The table below lists the band gap, density, lattice parameter a and formation energy of 6 crystals of space group P4mm, calculated with MS2 in GPAW 26.7.0.

```json
[
  {"crystal": "YScAl2N4", "band gap (eV)": 0.5, "density (g/cm³)": 4.60, "a (Å)": 3.2106, "formation energy (eV/atom)": -1.41},
  {"crystal": "LaCeTa2Se2", "band gap (eV)": 0.0, "density (g/cm³)": 8.73, "a (Å)": 3.9520, "formation energy (eV/atom)": -0.61},
  {"crystal": "ScAl2InN4", "band gap (eV)": 0.9, "density (g/cm³)": 5.43, "a (Å)": 3.1045, "formation energy (eV/atom)": -0.98},
  {"crystal": "LaCeTa2SeS", "band gap (eV)": 0.0, "density (g/cm³)": 8.47, "a (Å)": 3.8920, "formation energy (eV/atom)": -0.69},
  {"crystal": "ScAl2GaN4", "band gap (eV)": 1.1, "density (g/cm³)": 4.92, "a (Å)": 3.0138, "formation energy (eV/atom)": -1.12},
  {"crystal": "LaCeTa2S2", "band gap (eV)": 0.0, "density (g/cm³)": 8.29, "a (Å)": 3.8648, "formation energy (eV/atom)": -0.77}
]
```

In most cases, a crystal with a larger band gap than another has the smaller lattice parameter a of the two. For the 3 crystals that contain lanthanum, the mean band gap comes to 0.0 eV, whereas the other crystals average 0.8 eV.